# Table of band gap and lattice parameter c for crystals of space group R-3 that contain lead

The band gap and lattice parameter c of 7 crystals of space group R-3 that contain lead were calculated with r2SCAN, using VASP, and are collected in the table. The mean atomic mass needs no calculation beyond the formula itself.

| crystal | band gap (eV) | c (Å) | mean atomic mass (u) |
|---|---|---|---|
| CaPbC2O6 | 4.62 | 17.47 | 36.7 |
| SnPbB2O6 | 4.03 | 16.90 | 44.4 |
| La2TiPbO6 | 2.40 | 13.99 | 62.9 |
| TaPb2BiO6 | 2.25 | 14.00 | 90.0 |
| LaPb2BiO6 | 2.05 | 14.57 | 85.8 |
| CdPbO3 | 0.23 | 15.08 | 73.5 |
| Zr3Hf3AlPb | 0.00 | 19.32 | 130.4 |

Of all the entries, Zr3Hf3AlPb has the largest lattice parameter c, at 19.32 Å. The smallest is that of La2TiPbO6, at 13.99 Å. No clear link between the band gap and the lattice parameter c can be seen here. Calculations of this kind do not show whether all of these crystals can be made, and some exist only on paper.